# Calculated electron affinity and mean nearest-neighbour distance of sheets that contain tellurium

In this table you will find 9 sheets that contain tellurium. I computed their electron affinity and mean nearest-neighbour distance with rVV10, running the unnamed code.

```json
[
  {"crystal": "MoTe2", "form": "4 layers", "electron affinity (eV)": 4.1, "mean nearest-neighbour distance (Å)": 2.764},
  {"crystal": "Sc4Te5Se", "form": "single layer", "electron affinity (eV)": 4.9, "mean nearest-neighbour distance (Å)": 2.824},
  {"crystal": "PdPtTe4O10", "form": "single layer", "electron affinity (eV)": 4.1, "mean nearest-neighbour distance (Å)": 1.935},
  {"crystal": "WMoTe4", "form": "4 layers", "electron affinity (eV)": 4.0, "mean nearest-neighbour distance (Å)": 2.765},
  {"crystal": "GeBi2Te4", "form": "single layer", "electron affinity (eV)": 4.4, "mean nearest-neighbour distance (Å)": 3.064},
  {"crystal": "MoTe4Br", "form": "2 layers", "electron affinity (eV)": 4.3, "mean nearest-neighbour distance (Å)": 2.811},
  {"crystal": "SnBiSbTe4", "form": "2 layers", "electron affinity (eV)": 4.6, "mean nearest-neighbour distance (Å)": 3.137},
  {"crystal": "SiTe2", "form": "single layer", "electron affinity (eV)": 4.0, "mean nearest-neighbour distance (Å)": 2.554},
  {"crystal": "ThTe3", "form": "2 layers", "electron affinity (eV)": 5.2, "mean nearest-neighbour distance (Å)": 3.030}
]
```

Among the 3 crystals that contain molybdenum, the electron affinity averages 4.1 eV. Among the others it averages 4.5 eV. If I compare two crystals from the table, the one with the larger mean nearest-neighbour distance more often than not has the larger electron affinity. Not every pair fits. For WMoTe4 and PdPtTe4O10 the mean nearest-neighbour distance is 2.765 Å and 1.935 Å, the electron affinity 4.0 eV and 4.1 eV, so WMoTe4 has the smaller electron affinity in spite of its larger mean nearest-neighbour distance.